For 10 crystals that contain niobium, the density, longitudinal speed of sound and bulk modulus are given in the following table. The values were obtained from calculations with MACE-MPA-0 in MACE.

```
crystal                    density (g/cm³)  longitudinal speed of sound (km/s)  bulk modulus (GPa)
Nb6InCd (Pm-3)                        8.68                               4.668               116.8
Ta5NbCN2 (P1)                        13.91                               5.572               286.9
SrZrNbPbO6 (P2/m)                     6.76                               5.720               142.7
Sr2HfNbO6 (P4/mmm)                    6.47                               6.490               160.2
CsNbO3 (cubic perovskite)             6.23                               6.877               160.9
ZrNbC2 (P-3m1)                        6.75                               7.450               239.2
TiNbO4 (P2_1/c)                       4.90                               7.657               191.1
TiNbVN3 (C2/m)                        6.67                               7.819               255.9
NbCrC2 (P-6m2)                        7.03                               8.033               304.1
NbVC2 (P4/mmm)                        6.78                               8.929               306.0
```

It can be seen that bulk modulus and longitudinal speed of sound mostly rise together: the crystals with a higher bulk modulus usually have a higher longitudinal speed of sound. Not all crystals follow the trend, as Ta5NbCN2 and CsNbO3 show. The bulk modulus is higher for Ta5NbCN2 (286.9 GPa versus 160.9 GPa), but the longitudinal speed of sound of Ta5NbCN2, 5.572 km/s, is lower than that of CsNbO3, 6.877 km/s. Of all crystals in the table, NbVC2 has the highest bulk modulus, 306.0 GPa, while Nb6InCd has the lowest bulk modulus, 116.8 GPa.